The minimum direct gaps in this table come from revPBE calculations in FLEUR MaX-R8.1 and cover 13 crystals of space group P3m1. The crystal structures were relaxed with PBE before these calculations. The mean atomic mass needs no calculation and follows directly from each formula.

| crystal | mean atomic mass (u) | minimum direct gap (eV) |
|---|---|---|
| YScO3 | 36 | 3.97 |
| ScAlN2 | 25 | 3.29 |
| SiC | 20 | 2.87 |
| ScGaN2 | 36 | 2.22 |
| Al3As2P | 44 | 2.10 |
| MgZnO2 | 30 | 1.83 |
| CdZnS2 | 60 | 1.45 |
| TiSiC2 | 25 | 1.39 |
| ZnCdSeS | 72 | 1.22 |
| Mg2ZnCdO4 | 36 | 0.91 |
| Sr3SnSe | 92 | 0.75 |
| Al5GaSb6 | 78 | 0.64 |
| Zn2TeSe | 84 | 0.55 |

On the whole, minimum direct gap falls as mean atomic mass rises in this table, with some exceptions. One case against the trend: for YScO3 the mean atomic mass is 36 u and the minimum direct gap is 3.97 eV, for TiSiC2 the mean atomic mass is 25 u and the minimum direct gap is 1.39 eV. The higher mean atomic mass here comes with the larger minimum direct gap. I also found CdZnS2 and Mg2ZnCdO4 going against it. With 60 u against 36 u, CdZnS2 has a higher mean atomic mass than Mg2ZnCdO4, while its minimum direct gap of 1.45 eV is larger than that of Mg2ZnCdO4, which is 0.91 eV. Averaged over the 3 crystals that contain scandium, the minimum direct gap is 3.16 eV, against 1.37 eV for the rest. Of all entries, YScO3 has the largest minimum direct gap, at 3.97 eV, and Zn2TeSe has the smallest, at 0.55 eV.